Listed here are 12 crystals of three elements with their band gaps, calculated at the PBE0 level using the unnamed code. All structures had first been relaxed using LDA. The mean atomic mass follows directly from the formula and does not depend on the calculations.

| crystal | structure | mean atomic mass (u) | band gap (eV) |
|---|---|---|---|
| Pb3TeS2 | I4/mmm | 136 | 0.674 |
| Sc2SeS2 | I-4m2 | 47 | 1.967 |
| AlGa3P4 | P-43m | 45 | 2.885 |
| InAlN2 | P3m1 | 42 | 2.899 |
| La2I3Br3 | Amm2 | 112 | 3.280 |
| La2I3Cl3 | Amm2 | 96 | 3.409 |
| La2I3F3 | Amm2 | 89 | 4.041 |
| MgV2O6 | C2/m | 25 | 4.815 |
| GaAlN2 | P3m1 | 31 | 5.124 |
| ScAlN2 | P3m1 | 25 | 5.418 |
| AlBN2 | P3m1 | 16 | 6.215 |
| AlGaO3 | R3c | 29 | 6.804 |

At 6.804 eV, the band gap of AlGaO3 is the largest in the set. The smallest band gap belongs to Pb3TeS2, with 0.674 eV. The table shows a general trend of smaller band gaps in crystals with higher mean atomic masses. Compared with Sc2SeS2, La2I3Br3 has a higher mean atomic mass, 112 u against 47 u. Its band gap, however, is larger: 3.280 eV for La2I3Br3 and 1.967 eV for Sc2SeS2.